Electron affinity, band gap and ionisation energy of films with (100) faces from calculation

Using HSE06@PBE in GPAW 26.7.0, we calculated the electron affinity, band gap and ionisation energy of 9 films with (100) faces, which the table below summarizes. The crystal structures had been relaxed with PBE before these calculations.

```
crystal        crystal structure    film  electron affinity (eV)  band gap (eV)  ionisation energy (eV)
BaClF(100)                P4/nmm   6.6 Å                     1.0           5.98                    7.02
ZrO2(100)                 Pca2_1   5.3 Å                     2.9           5.63                    8.51
SnO2(100)                 rutile  12.0 Å                     6.6           2.81                    9.37
MgGeN2(100)               Pna2_1   8.3 Å                     3.3           2.45                    5.75
Cd3Te2S(100)               I-4m2   6.8 Å                     3.9           1.86                    5.76
Al2GaAs3(100)              I-4m2   8.1 Å                     3.8           1.81                    5.63
ZnSb(100)                   Pbca   9.4 Å                     3.8           1.30                    5.09
GaAlAs2(100)               P-4m2   6.1 Å                     4.6           0.92                    5.57
Te5Se(100)                    P2  17.4 Å                     4.5           0.75                    5.25
```

Crystals with a higher ionisation energy tend to have a larger band gap as well. SnO2(100) departs from this trend. Its ionisation energy is higher than that of BaClF(100) (9.37 eV against 7.02 eV), yet its band gap is smaller (2.81 eV against 5.98 eV). Of the crystals in the table, BaClF(100) has the largest band gap (5.98 eV) and Te5Se(100) the smallest band gap (0.75 eV).